Here we turn to 8 crystals of four elements. Their band gaps, as calculated with evGW@r2SCAN in VASP, are listed in the table that follows. Before these calculations were made, the crystal structures had been relaxed with a different method, PBEsol. The mean atomic mass listed in the table follows from the formula of each crystal and does not depend on the calculations.

```
crystal      structure  band gap (eV)  mean atomic mass (u)
Ba2ZrSnO6       P4/mmm           6.05                    58
ZrWMoO8             Cm           5.50                    45
YAl2InN4          P3m1           2.66                    39
MgCdTeSe          P3m1           2.53                    86
AlGaHgSe2         C2/m           2.18                    91
LiIn3Sb2Te2      P-4m2           1.07                   106
HgPbSeS           P3m1           1.05                   130
InCd2AgSe4       I-42m           1.02                    95
```

The band gap is largest for Ba2ZrSnO6, where it reaches 6.05 eV, and smallest for InCd2AgSe4, where it comes to 1.02 eV. The table suggests that the band gap generally runs against the mean atomic mass: crystals whose mean atomic mass is higher mostly have a band gap that is smaller. The tendency does not hold for Ba2ZrSnO6 and YAl2InN4. With a higher mean atomic mass (58 u against 39 u), Ba2ZrSnO6 still has a larger band gap (6.05 eV against 2.66 eV). Among the crystals, 4 contain selenium. Their band gap averages 1.70 eV, and that of the others averages 3.82 eV.